**Calculated density, density of states near the Fermi level and lattice parameter a for crystals of space group Fmmm that contain copper**

We calculated the density, density of states near the Fermi level and lattice parameter a of 7 crystals of space group Fmmm that contain copper with PBEsol, using VASP 6.6.1. The results are collected in the table.

```
crystal   density (g/cm³)  DOS within 0.2 eV of the Fermi level (states/eV per atom)  a (Å)
Rb2Cu3S4             3.89                                                        0.9   6.11
AlNiCu               6.57                                                        0.4   4.64
AlCoCu               6.68                                                        0.6   4.60
CdCuSi               7.17                                                        0.3   5.04
AlCuRh               7.93                                                        0.6   4.77
AlCuRu               8.01                                                        0.6   4.63
AlTlCu               8.56                                                        0.4   5.29
```

Sorting the crystals by lattice parameter a did not bring the density into any clear order. Rb2Cu3S4 came out with the largest lattice parameter a, 6.11 Å, while AlCoCu had the smallest lattice parameter a, 4.60 Å.